## Computed values: volumes per atom of crystals of space group Pm-3m that contain germanium

Below you will find 11 crystals of space group Pm-3m that contain germanium. Their volumes per atom were calculated with PBEsol, and the unnamed code was the program used. The column with the mean atomic mass is worked out from the formula and is not an output of the calculations.

| crystal | volume per atom (Å³) | mean atomic mass (u) |
|---|---|---|
| Ge3SnSe4 | 22.86 | 81.6 |
| Ge | 18.95 | 72.6 |
| Sr3GeO | 24.97 | 70.3 |
| Si4GeSn3 | 20.74 | 67.6 |
| Si4Ge3Sn | 18.56 | 56.1 |
| Ca3GeAs | 31.94 | 53.6 |
| Ti3AlGe | 19.78 | 48.6 |
| Ca3GeS | 27.87 | 45.0 |
| Ca3GeP | 30.10 | 44.8 |
| Ca3GeO | 20.36 | 41.8 |
| Ca3GeN | 21.51 | 41.4 |

It is worth checking whether mean atomic mass and volume per atom are related. For these crystals, no clear link can be seen. Consider the series Ca3GeN 21.51 Å³, Ca3GeP 30.10 Å³, Ca3GeAs 31.94 Å³. From one crystal to the next, a single element is replaced by the one below it in the same group, and each time the volume per atom increases.